Listed here are 9 crystals of space group P4_2/mmc together with their bulk modulus, elastic constant C44, formation energy and maximum zone-centre phonon frequency without LO shift, which were obtained from PBEsol calculations in the unnamed plane-wave code.

| crystal | bulk modulus (GPa) | C44 (GPa) | formation energy (eV/atom) | max. phonon at Γ, no LO shift (cm⁻¹) |
|---|---|---|---|---|
| LiPbN | 65.68 | 2 | 0.1872 | 752.3 |
| LiPbP | 39.12 | 4 | −0.1293 | 590.6 |
| LiPbAs | 36.50 | 5 | −0.1708 | 530.9 |
| CuO | 164.39 | 10 | −0.6115 | 538.8 |
| PtSe | 120.03 | 18 | −0.2588 | 284.7 |
| TiPtMo2 | 249.86 | 58 | −0.3393 | 346.4 |
| BaSrHfPbO6 | 146.37 | 69 | −2.5568 | 778.6 |
| ReW3 | 331.34 | 108 | 0.1276 | 247.6 |
| AlWMo2 | 249.27 | 114 | −0.1892 | 357.4 |

There is a general tendency for the elastic constant C44 to be higher where the bulk modulus is higher. This does not hold for LiPbN compared with LiPbAs. With a higher bulk modulus, 65.68 GPa versus 36.50 GPa, LiPbN nonetheless has a lower elastic constant C44, 2 GPa versus 5 GPa.